Calculated minimum direct gaps for crystals of three elements

We calculated the minimum direct gaps of 11 crystals of three elements with PBE+D3(BJ), using VASP, and the results are collected in the table. The structures used here were not relaxed with the same method. They had been relaxed earlier with PBEsol. Unlike the other columns, the mean atomic mass needs no calculation beyond the chemical formula.

\begin{tabular}{lrrr}
\hline
crystal & structure & minimum direct gap (eV) & mean atomic mass (u) \\
\hline
Cd2PI & R3m & 0.15 & 96 \\
Al4SnO8 & C2/m & 3.67 & 27 \\
Sn2SeS3 & Imm2 & 0.68 & 69 \\
Na3AlP2 & Ibam & 1.62 & 26 \\
ZnIn2Te4 & I-4 & 0.94 & 115 \\
AlIn2As3 & Imm2 & 0.39 & 80 \\
Si3Ge3N8 & C2 & 2.95 & 30 \\
Mg2Zn3Te5 & R3m & 1.45 & 88 \\
MgGeO3 & R-3 & 4.12 & 29 \\
AlIn3P4 & Cm & 1.22 & 62 \\
Al3AsP2 & P3m1 & 2.40 & 36 \\
\hline
\end{tabular}

If we compare the mean atomic mass with the minimum direct gap, the one generally rises as the other falls, though not in every case. ZnIn2Te4 does not fit this tendency: its mean atomic mass is higher than that of AlIn2As3 (115 u against 80 u), yet its minimum direct gap is larger (0.94 eV against 0.39 eV).